Sheets that contain tellurium: layer spacing, band gap and mean nearest-neighbour distance

Each row of the table is one of 9 sheets that contain tellurium, and the columns give the layer spacing, band gap and mean nearest-neighbour distance. All values come from calculations with rVV10, run in the unnamed code.

```
crystal	form	layer spacing (Å)	band gap (eV)	mean nearest-neighbour distance (Å)
GeSb2Te2Se2	2 layers	13.6785	0.0	2.913
NbWTe4	3 layers	7.0059	0.0	2.778
Si2Te	2 layers	10.1524	0.0	2.445
TaSnTe4	2 layers	6.5894	0.0	2.850
TaTeS	4 layers	6.6130	0.0	2.614
Bi4Sb2Te8S	2 layers	10.3266	0.4	3.080
Bi4Sb2Te9	2 layers	10.3781	0.4	3.112
SnBiSbTe4	parallel, Te over a deeper Te	14.1104	0.4	3.137
ThTe3	2 layers	10.4353	0.5	3.030
```

Looking at the band gap and the mean nearest-neighbour distance side by side, the two tend to rise together. ThTe3 and Bi4Sb2Te9 go against this tendency. The band gap of ThTe3 (0.5 eV) is larger than that of Bi4Sb2Te9 (0.4 eV), yet its mean nearest-neighbour distance (3.030 Å) is smaller than the mean nearest-neighbour distance of Bi4Sb2Te9 (3.112 Å). Of all crystals in the table, SnBiSbTe4 has the largest mean nearest-neighbour distance (3.137 Å) and Si2Te the smallest (2.445 Å).